### Table of effective hole mass and band gap for crystals of three elements

The table holds calculated effective hole mass and band gap. It covers 6 crystals of three elements. The method is RPBE, and the program is GPAW 26.7.0. The structures used here come from an earlier relaxation with PBE. The mean atomic mass follows directly from the formula of each crystal.

```
crystal           hole mass (mₑ)  band gap (eV)  mean atomic mass (u)
Sc2AlN3 (Immm)              0.42          0.583                  26.5
SiGeO4 (Pmn2_1)             1.35          2.615                  27.5
ZrGeO4 (Pmn2_1)             1.89          1.814                  38.0
Zn3CdO4 (Cm)                0.29          0.416                  46.6
HfGeO4 (Cmmm)               1.76          1.575                  52.5
Rb3Au3Sb2 (R-3m)            0.52          1.318                 136.4
```

The band gaps mostly follow the effective hole masses. A crystal with a larger effective hole mass usually has a larger band gap. ZrGeO4 and SiGeO4 run against this tendency. The effective hole mass of ZrGeO4 is larger, at 1.89 mₑ against 1.35 mₑ. Yet its band gap is smaller, at 1.814 eV against 2.615 eV. The mean band gap is 2.001 eV for the 3 crystals that contain germanium. For the remaining crystals it is 0.772 eV. The band gap ranges from 0.416 eV for Zn3CdO4 to 2.615 eV for SiGeO4.